### Net spin moment per atom and band gap for a set of crystals of four elements

Using PBE+U in SIESTA, I worked out the net spin moment per atom and band gap for 12 crystals of four elements, and these calculated values make up the table below. Before these calculations, the structures were relaxed using a different method, PBE. Unlike the other columns, the mean atomic mass comes straight from the formula rather than from the calculations.

```
crystal             net moment per atom (μB)  band gap (eV)  mean atomic mass (u)
MgTi2MnO6 (R3)                          0.50           2.57                 27.10
Zr2FeCuO6 (R3)                          0.50           0.66                 39.78
Ti2MnCdO6 (R3)                          0.50           2.44                 35.91
ScFeBi2O6 (R3)                          0.50           2.21                 61.48
CoGeSnO4 (Pm)                           0.43           1.31                 44.90
Ca2LaFeO6 (R-3)                         0.30           0.77                 37.09
La2NiSnO6 (P2_1/c)                      0.20           2.99                 55.12
CaNiSi2O6 (C2/c)                        0.20           4.49                 25.09
Nb2NiSnO8 (C2/m)                        0.17           2.94                 40.93
LiVAsO5 (Pnma)                          0.12           1.67                 26.60
YTiAl2O6 (Imm2)                         0.10           2.32                 28.67
HfTi2VO8 (Cm)                           0.08           1.55                 37.76
```

In this table there is no clear relationship between the net spin moment per atom and the mean atomic mass. If the table is split into the 3 crystals that contain iron and the remainder, the mean net spin moment per atom is 0.43 μB for the first group and 0.26 μB for the second.